# Results for crystals that contain nitrogen: densities of states near the Fermi level

The following table holds calculated values of the densities of states near the Fermi level for 10 crystals that contain nitrogen. The calculations were done with r2SCAN in VASP 6.6.1. The crystal structures had been relaxed with PBEsol before these calculations were made. The mean atomic mass is not a result of the calculations but follows directly from the formula.

```
crystal   structure  DOS within 0.2 eV of the Fermi level (states/eV per atom)  mean atomic mass (u)
HfV2N3        P-3m1                                                        0.7                 53.73
Ti2N       I4_1/amd                                                        0.4                 36.58
HfWN2         P-6m2                                                        0.1                 97.59
NbN         WC type                                                        0.1                 53.46
Hf2TiC2N      P-3m1                                                        0.2                 73.81
Hf4VCN4         R3m                                                        0.4                 83.29
B4PN3          P3m1                                                        0.1                 14.53
Ti2WN3        P-3m1                                                        0.5                 53.60
Mg4OsN4       P-43m                                                        0.4                 38.16
HfMo4N5        C2/m                                                        0.3                 63.23
```

Within this table, the density of states near the Fermi level gives no clear indication of the mean atomic mass.